**Lattice parameter a, Fermi velocity, elastic constant C44 and maximum zone-centre phonon frequency without LO shift computed for crystals of the Cu3Au type**

The lattice parameter a, Fermi velocity, elastic constant C44 and maximum zone-centre phonon frequency without LO shift given here for 6 crystals of the Cu3Au type are results of WC calculations carried out with SIESTA 5.4.2.

| crystal | a (Å) | mean Fermi velocity (×10⁵ m/s) | C44 (GPa) | max. phonon at Γ, no LO shift (cm⁻¹) |
|---|---|---|---|---|
| Ag3Sn | 4.197 | 11.81 | 36.7 | 160.53 |
| AgAu3 | 4.080 | 10.52 | 65.3 | 182.24 |
| Ag3Au | 4.063 | 11.11 | 59.6 | 188.06 |
| CuAu3 | 3.987 | 9.36 | 70.7 | 190.14 |
| VZn3 | 3.751 | 3.84 | 107.2 | 299.96 |
| Fe3Au | 3.731 | 3.45 | 101.4 | 278.00 |

The Fermi velocity mostly decreases as the elastic constant C44 increases. VZn3 does not follow this tendency. Compared with Fe3Au, it has the higher elastic constant C44 (107.2 GPa against 101.4 GPa), but the higher Fermi velocity (3.84 ×10⁵ m/s against 3.45 ×10⁵ m/s). For the 3 crystals that contain silver, the elastic constant C44 averages 53.9 GPa. The remaining crystals average 93.1 GPa.